Here we give the defect formation energy, maximum gap near the Fermi level, maximum shift of a host atom and outward shift of the neighbours for 7 point defects in crystals that contain sulfur. These are calculated values, obtained with PBE+D3(BJ) in VASP 6.6.1.

| crystal | crystal structure | defect | defect formation energy (eV) | max. gap near the Fermi level (eV) | max. shift of a host atom (Å) | mean outward shift of neighbours (Å) |
|---|---|---|---|---|---|---|
| SnSeS | P3m1 | S-on-Sn antisite, +0.8% biaxial strain in the (0001) plane, cell of 27 atoms | 2.30 | 0.799 | 0.18 | -0.037 |
| HfPtS4 | C2/m | Pt vacancy, cell of 35 atoms | 3.97 | 0.721 | 0.35 | 0.081 |
| Sn2SeS3 | C2/m | S-on-Sn antisite (site 3 of 3), cell of 24 atoms | 2.83 | 0.709 | 0.35 | -0.032 |
| Sn3SeS5 | P3m1 | S-on-Sn antisite (site 1 of 3), cell of 36 atoms | 2.84 | 0.708 | 0.34 | -0.037 |
| HfPtSe2S2 | Pm | S-on-Pt antisite, cell of 24 atoms | 1.89 | 0.542 | 0.39 | 0.011 |
| Mo2Se3S | P3m1 | Se-on-Mo antisite (next to 3 S and 3 Se), cell of 24 atoms | 5.43 | 0.337 | 0.19 | 0.088 |
| MoS2 | P6_3/mmc | S-on-Mo antisite, cell of 24 atoms | 2.88 | 0.221 | 0.05 | 0.018 |

The S-on-Sn antisite in Sn3SeS5 and the S-on-Mo antisite in MoS2 have nearly the same defect formation energy (2.84 eV and 2.88 eV), but their outward shift of the neighbours differs clearly: -0.037 Å against 0.018 Å. Crystals with a higher defect formation energy tend to have a larger outward shift of the neighbours as well, though not without exceptions. The trend has exceptions. The S-on-Sn antisite in Sn3SeS5 has a higher defect formation energy than the S-on-Pt antisite in HfPtSe2S2 (2.84 eV against 1.89 eV), yet its outward shift of the neighbours, -0.037 Å, is smaller than that of the S-on-Pt antisite in HfPtSe2S2, 0.011 Å.